Band gap and lattice parameter a of crystals of space group F-43m that contain oxygen from calculation

Below are 9 crystals of space group F-43m that contain oxygen. For each one, CP2K 2026.2 calculations at the LDA level give the band gap and lattice parameter a shown.

| crystal | band gap (eV) | a (Å) |
|---|---|---|
| SiCO4 | 6.7 | 6.8049 |
| MgZnAl4O8 | 4.6 | 8.0254 |
| TiGeO4 | 4.3 | 8.0644 |
| TiSiO4 | 4.1 | 7.8415 |
| GeCO4 | 4.0 | 7.0352 |
| MgSc4ZnO8 | 3.6 | 8.6376 |
| SnSiO4 | 3.2 | 8.0252 |
| ZnIn4CdO8 | 1.1 | 9.0183 |
| Zn8SeS6O | 0.5 | 10.4970 |

In general, a larger band gap goes with a smaller lattice parameter a in this table. The tendency breaks for MgZnAl4O8 and GeCO4. With 4.6 eV against 4.0 eV, the band gap of MgZnAl4O8 is larger, yet its lattice parameter a (8.0254 Å) is larger than that of GeCO4 (7.0352 Å). If you average the lattice parameter a over the 4 crystals that contain zinc, you get 9.0446 Å. For the remaining crystals you get 7.5542 Å.